### Exercise: comparing ionisation energy, electron affinity and surface energy across films with (001) faces

Here we look at 11 films with (001) faces. Their ionisation energy, electron affinity and surface energy were calculated with PBE, using Quantum ESPRESSO, and are collected in the table.

```
crystal      crystal structure    film  ionisation energy (eV)  electron affinity (eV)  surface energy (J/m²)
RbH(001)             rock salt  12.1 Å                   3.522                   0.754                    0.1
PbS(001)             rock salt  12.0 Å                   4.509                   3.174                    0.2
ZnSb(001)                 Pbca  12.3 Å                   4.494                   4.206                    0.3
SnF2(001)             P4_12_12   6.4 Å                   5.569                   2.727                    0.3
CaMoO4(001)             I4_1/a  11.6 Å                   7.479                   4.175                    0.4
ZnAs(001)                 Pbca   3.8 Å                   4.663                   3.620                    0.4
TeO2(001)           P2_12_12_1  13.2 Å                   6.929                   3.931                    0.4
ScAlO3(001)               C2/m   6.4 Å                   6.263                   2.333                    0.9
MgF2(001)               rutile   7.7 Å                   7.822                   1.899                    1.0
ZrHfO4(001)             P2_1/c   5.4 Å                   6.677                   3.164                    1.2
HfSnO4(001)               P2/c   5.3 Å                   5.928                   3.934                    1.2
```

Averaged over the 5 crystals that contain oxygen, the surface energy is 0.8 J/m², against 0.4 J/m² for the remaining crystals. Crystals with a higher surface energy mostly have a higher ionisation energy as well. Check HfSnO4(001) and CaMoO4(001) for yourself. HfSnO4(001) has the higher surface energy (1.2 J/m², against 0.4 J/m² for CaMoO4(001)), yet its ionisation energy (5.928 eV) is lower than that of CaMoO4(001) (7.479 eV). Another exception is found when we compare ScAlO3(001) with TeO2(001). The surface energy of ScAlO3(001) is higher, 0.9 J/m² against 0.4 J/m², but its ionisation energy is lower: 6.263 eV for ScAlO3(001) and 6.929 eV for TeO2(001).